# The substitution energy, change in volume per atom and maximum gap near the Fermi level of point defects in crystals that contain indium

For 14 point defects in crystals that contain indium, the substitution energy, change in volume per atom and maximum gap near the Fermi level were calculated with r2SCAN using VASP 6.6.1, and the results are gathered in the following table.

| crystal | crystal structure | defect | substitution energy (eV) | change in volume (%) | max. gap near the Fermi level (eV) |
|---|---|---|---|---|---|
| InAgS2 | I-42d | Mg-doped, cell of 32 atoms | -1.5 | 0.69 | 0.8 |
| InP | zinc blende | Sc-doped, cell of 32 atoms | -1.4 | 0.16 | 1.3 |
| LiInTe2 | I-42d | Ga-doped, cell of 32 atoms | 0.2 | -1.29 | 1.9 |
| Al3InSb3As | R3m | Zn-doped, cell of 32 atoms | 0.2 | -1.78 | 0.2 |
| AlInAs2 | P3m1 | Mg-doped, cell of 36 atoms | 0.4 | 0.54 | 1.1 |
| Mg2InSbN4 | Pmn2_1 | Ge-doped, cell of 32 atoms | 0.6 | -1.49 | 1.5 |
| Ga2InN3 | P6_3mc | Mg-doped, cell of 36 atoms | 0.7 | 0.48 | 1.1 |
| InI | Cmcm | Zn-doped, cell of 28 atoms | 1.5 | -3.68 | 0.9 |
| InF3 | R-3c | Sn-doped, cell of 32 atoms | 1.8 | 1.23 | 4.3 |
| In2AsP | R3m | Ru-doped, cell of 28 atoms | 1.9 | -1.69 | 0.6 |
| InAs | zinc blende | Re-doped, cell of 32 atoms | 3.1 | -1.32 | 0.4 |
| ScAlInN3 | P3m1 | Hg-doped, cell of 36 atoms | 3.8 | 0.53 | 0.9 |
| Sc3In2N5 | C2/m | C-doped, cell of 30 atoms | 4.0 | 0.82 | 1.6 |
| InN | wurtzite | Se-doped, cell of 48 atoms | 4.5 | 0.26 | 0.4 |

For the crystals considered here, knowing the substitution energy says little about the maximum gap near the Fermi level, as no consistent relation between them can be seen. The mean substitution energy is 2.7 eV among the 5 crystals that contain nitrogen and 0.7 eV among those that do not.

The defects considered here are neutral, and their energies refer to atoms exchanged with the pure elements.